### The change in volume per atom and distance to the site's neighbours of point defects in crystals that contain tantalum as calculated

This table holds calculated change in volume per atom and distance to the site's neighbours for 10 point defects in crystals that contain tantalum. I ran the calculations in the unnamed code at the PBEsol level.

| crystal | crystal structure | defect | change in volume (%) | mean distance to neighbours (Å) |
|---|---|---|---|---|
| Ta2O5 | Pmmn | 25% Al | -3.481 | 1.92 |
| Ta3N5 | Cmcm | V-doped, cell of 48 atoms | -0.793 | 2.05 |
| Ta3VO10 | Pm | 2.5% F | 0.313 | 2.09 |
| ZrTa6C7 | R-3m | 16.7% Mo | -1.094 | 2.19 |
| Ti7TaC4 | R3m | Zr-doped, cell of 48 atoms | 0.863 | 2.23 |
| TiTaC | Imma | Sc-doped, cell of 24 atoms | 1.568 | 2.24 |
| MgTa2O6 | P4_2/mnm | S-doped, cell of 36 atoms | 3.150 | 2.33 |
| TaNbP2 | Imm2 | S-doped, cell of 36 atoms | -0.105 | 2.51 |
| TaAl3 | I4/mmm | Pb-doped, cell of 36 atoms | 1.946 | 2.89 |
| Ta | bcc | 3.12% Y | 1.192 | 2.94 |

The distance to the site's neighbours ranges from 1.92 Å for Ta2O5 with 25% Al to 2.94 Å for Ta with 3.12% Y. Where the distance to the site's neighbours is larger, the change in volume per atom tends to be larger too. One deviation concerns Ta with 3.12% Y and S-doped MgTa2O6: with 2.94 Å against 2.33 Å, Ta with 3.12% Y has the larger distance to the site's neighbours, yet its change in volume per atom, 1.192 %, is smaller than the 3.150 % of S-doped MgTa2O6. A mean distance to the site's neighbours of 2.11 Å is found for the 3 crystals that contain oxygen, against 2.44 Å for the remaining ones.